We calculate the formation energy and mean nearest-neighbour distance of 11 crystals of space group Pm with optB88-vdW, using CP2K, and collect the results in the table below. The formula fixes the mean atomic mass, so this column is not a calculated result.

```
crystal      formation energy (eV/atom)  mean atomic mass (u)  mean nearest-neighbour distance (Å)
ReW3Te6Se2                       -0.068                138.44                               2.7017
Pb4TeSeS2                        -0.630                137.44                               2.9310
Re2W2TeSe7                       -0.249                118.37                               2.5656
Nb2W2TeSe7                       -0.639                102.82                               2.5935
HfTaSe2S2                        -1.347                 96.92                               2.5389
HfSnSe2S2                        -0.974                 86.54                               2.5828
TaInAs2Cl2                       -0.538                 86.09                               2.5681
Zr3TaSi2Ge2                      -0.585                 82.01                               2.6496
TiTaVWC2                         -0.563                 81.27                               2.1005
HfWMo2Se3S5                      -1.013                 79.29                               2.4739
AlB7As2N6                        -0.675                 21.03                               1.6096
```

Crystals with a higher mean atomic mass mostly have a larger mean nearest-neighbour distance as well. Re2W2TeSe7 departs from this tendency. Its mean atomic mass is higher than that of Zr3TaSi2Ge2 (118.37 u against 82.01 u), but its mean nearest-neighbour distance is smaller (2.5656 Å against 2.6496 Å). The mean atomic mass barely separates Zr3TaSi2Ge2 (82.01 u) from TiTaVWC2 (81.27 u), while the mean nearest-neighbour distance does: 2.6496 Å against 2.1005 Å. Pb4TeSeS2 gives the largest mean nearest-neighbour distance, 2.9310 Å. At the other end, AlB7As2N6 gives 1.6096 Å.